# Layer spacing and energy above the bulk of sheets that contain zirconium

Below are layer spacing and energy above the bulk for 11 sheets that contain zirconium. They come from calculations with SevenNet-0+D3(BJ), carried out in SevenNet.

| crystal | form | layer spacing (Å) | energy above the bulk (J/m²) |
|---|---|---|---|
| Zr2PtSnS8 | 2 layers | 5.486 | 0.45 |
| ZrS2 | 3 layers | 5.677 | 0.44 |
| ZrSnS4 | 2 layers | 5.693 | 0.35 |
| ZrHfSn2S8 | 2 layers | 5.707 | 0.36 |
| ZrHf2S6 | 4 layers | 5.716 | 0.44 |
| ZrHf4S10 | 2 layers | 5.739 | 0.44 |
| ZrSnSe3S | 2 layers | 5.885 | 0.34 |
| ZrMo2O8 | 2 layers | 5.903 | 0.47 |
| ZrHf2Se4S2 | 2 layers | 5.926 | 0.44 |
| ZrHf3Se8 | 2 layers | 6.021 | 0.47 |
| ZrNCl | 2 layers | 9.235 | 0.28 |

In this table I see no clear relation between energy above the bulk and layer spacing. Taking the 8 crystals that contain sulfur separately, their mean layer spacing comes to 5.729 Å, while the others average 7.053 Å.